Calculated values of lattice parameter a, density and lattice parameter b for 15 crystals of space group Immm that contain nitrogen follow. Method: PBE. Program: SIESTA 5.4.2.

\begin{tabular}{lrrr}
\hline
crystal & a (Å) & density (g/cm³) & b (Å) \\
\hline
In3P2N & 3.6232 & 6.2 & 5.36 \\
In3As2N & 3.5536 & 6.8 & 5.52 \\
Y2InN3 & 3.4534 & 6.4 & 4.89 \\
Y2In3N5 & 3.4044 & 7.1 & 4.86 \\
YIn2N3 & 3.4023 & 7.2 & 4.88 \\
Sc2BiN3 & 3.3129 & 7.0 & 4.84 \\
Y2Sc3N5 & 3.3092 & 4.9 & 4.70 \\
In3Sb2N & 3.2971 & 6.7 & 5.29 \\
YSc2N3 & 3.2861 & 4.8 & 4.68 \\
Sc2InN3 & 3.2596 & 5.6 & 4.60 \\
Zr4HfN5 & 3.2464 & 8.4 & 4.60 \\
YGa2N3 & 3.1673 & 6.4 & 4.72 \\
HfTi4N5 & 3.0614 & 7.2 & 4.33 \\
YAl2N3 & 3.0593 & 4.7 & 4.62 \\
HfV4N5 & 3.0056 & 7.9 & 4.22 \\
\hline
\end{tabular}

In most cases, the lattice parameter a is larger where the lattice parameter b is larger. In3Sb2N has a larger lattice parameter b than Y2In3N5 (5.29 Å against 4.86 Å). Its lattice parameter a is nevertheless smaller: 3.2971 Å against 3.4044 Å.